For 7 films with (100) faces, the minimum direct gap, ionisation energy and electron affinity shown below come from calculations with WC, run in GPAW 26.7.0. Before these calculations, the crystal structures had been relaxed with r2SCAN.

```json
[
  {"crystal": "RbO(100)", "crystal structure": "Immm", "film": "4.2 Å", "minimum direct gap (eV)": 1.02, "ionisation energy (eV)": 1.909, "electron affinity (eV)": 0.892},
  {"crystal": "Cd2TeSe(100)", "crystal structure": "P4/nmm", "film": "4.2 Å", "minimum direct gap (eV)": 0.74, "ionisation energy (eV)": 4.772, "electron affinity (eV)": 4.028},
  {"crystal": "Cd3TeSeS(100)", "crystal structure": "Imm2", "film": "6.5 Å", "minimum direct gap (eV)": 1.21, "ionisation energy (eV)": 5.374, "electron affinity (eV)": 4.168},
  {"crystal": "GaTlSe2(100)", "crystal structure": "I4/mcm", "film": "11.9 Å", "minimum direct gap (eV)": 0.66, "ionisation energy (eV)": 5.594, "electron affinity (eV)": 4.938},
  {"crystal": "TiWO5(100)", "crystal structure": "Pmn2_1", "film": "5.7 Å", "minimum direct gap (eV)": 2.18, "ionisation energy (eV)": 6.975, "electron affinity (eV)": 5.467},
  {"crystal": "TiO2(100)", "crystal structure": "rutile", "film": "11.5 Å", "minimum direct gap (eV)": 2.07, "ionisation energy (eV)": 7.600, "electron affinity (eV)": 5.533},
  {"crystal": "SiGeO4(100)", "crystal structure": "Cmmm", "film": "6.1 Å", "minimum direct gap (eV)": 3.27, "ionisation energy (eV)": 8.135, "electron affinity (eV)": 4.867}
]
```

By and large, the larger the minimum direct gap, the higher the ionisation energy. Not every pair fits. With a minimum direct gap of 1.02 eV, RbO(100) is ahead of GaTlSe2(100) at 0.66 eV, but its ionisation energy of 1.909 eV is lower than the 5.594 eV of GaTlSe2(100). Looking at minimum direct gap alone, SiGeO4(100) leads with 3.27 eV, and GaTlSe2(100) trails with 0.66 eV. For minimum direct gap, the 3 crystals that contain selenium average 0.87 eV, against 2.13 eV for the others.